### Crystals of four elements and their calculated minimum direct gaps

What you see in the table are the minimum direct gaps of 11 crystals of four elements, calculated with PBEsol using CP2K 2026.2. Before any of this, the structures had already been relaxed with r2SCAN. The column with the mean atomic mass needs no calculation at all. You can read it off the formula.

| crystal | mean atomic mass (u) | minimum direct gap (eV) |
|---|---|---|
| Sr2ZrTiO6 (P4/mmm) | 41.03 | 2.392 |
| LuYTa2O8 (P2) | 62.81 | 4.417 |
| AlCuSeS (I2_12_12_1) | 50.39 | 1.202 |
| MgZnMo2O8 (P2) | 34.13 | 2.380 |
| Sr2MgWO6 (I4/m) | 47.94 | 3.058 |
| BaSrZr2O6 (Fm-3m) | 50.34 | 3.128 |
| Ba2HfTiO6 (Fm-3m) | 59.70 | 2.419 |
| Hf2NiPtGe2 (P-4m2) | 126.00 | 0.675 |
| SiGeSn2O8 (Imm2) | 38.84 | 1.692 |
| Ca2ScTaO6 (P4/mmm) | 40.21 | 2.025 |
| Ba2Li2CS (P-6m2) | 55.44 | 0.568 |

In this table there is no clear connection between the mean atomic mass and the minimum direct gap. AlCuSeS (50.39 u) and BaSrZr2O6 (50.34 u) are close in mean atomic mass. In minimum direct gap they are clearly apart, at 1.202 eV and 3.128 eV.

Keep in mind that a calculation of this kind cannot show whether each of these crystals can actually be made. Some of them exist only on paper.